I calculated the density, volume per atom and formation energy of 6 crystals of space group P6/mmm with PW91, using VASP, and collected the results in the table below. The mean atomic mass is not a result of the calculations. It follows directly from each formula.

| crystal | density (g/cm³) | mean atomic mass (u) | volume per atom (Å³) | formation energy (eV/atom) |
|---|---|---|---|---|
| AgPt3B | 15.564 | 140.8 | 15.02 | −0.21 |
| NaAlPt3 | 11.947 | 127.0 | 17.66 | −0.61 |
| NaPt3B | 13.499 | 123.8 | 15.23 | −0.45 |
| LiPt3B | 13.631 | 120.6 | 14.69 | −0.50 |
| NaAlAg3 | 6.218 | 74.7 | 19.95 | −0.07 |
| Si2Sn | 4.696 | 58.3 | 20.61 | 0.45 |

The volume per atom ranges from 14.69 Å³ for LiPt3B up to 20.61 Å³ for Si2Sn. I see a tendency for crystals with a larger volume per atom to have a lower density, with some exceptions. This does not hold for AgPt3B and LiPt3B: AgPt3B has the larger volume per atom of the two, 15.02 Å³ against 14.69 Å³, and still the higher density, 15.564 g/cm³ against 13.631 g/cm³. Although AgPt3B has the larger volume per atom, it is denser than LiPt3B. Its mean atomic mass is 140.8 u, compared with 120.6 u for LiPt3B. Density is the mean atomic mass over the volume per atom, so the heavier atoms account for the difference. The mean volume per atom comes to 14.98 Å³ over the 3 crystals that contain boron, and to 19.41 Å³ over all others.